We ran PBE calculations in FLEUR MaX-R8.1 on 12 crystals with the cubic Laves structure, and the table shows the resulting densities of states near the Fermi level. Structure relaxation was done separately with PBEsol before the calculations shown here. The mean atomic mass is not a result of the calculations but follows directly from the chemical formula.

| crystal | mean atomic mass (u) | DOS within 0.2 eV of the Fermi level (states/eV per atom) |
|---|---|---|
| NaAu2 | 139 | 0.23 |
| NaAg2 | 80 | 0.27 |
| MgCu2 | 50 | 0.42 |
| Li2Mg | 13 | 0.53 |
| ZrMo2 | 94 | 0.55 |
| YRh2 | 98 | 0.55 |
| YAl2 | 48 | 0.59 |
| ScAl2 | 33 | 0.60 |
| LuNi2 | 97 | 0.62 |
| LaAl2 | 64 | 0.63 |
| CaPt2 | 143 | 0.70 |
| Mg2Hf | 76 | 1.59 |

No clear trend links the density of states near the Fermi level to the mean atomic mass in the data shown here.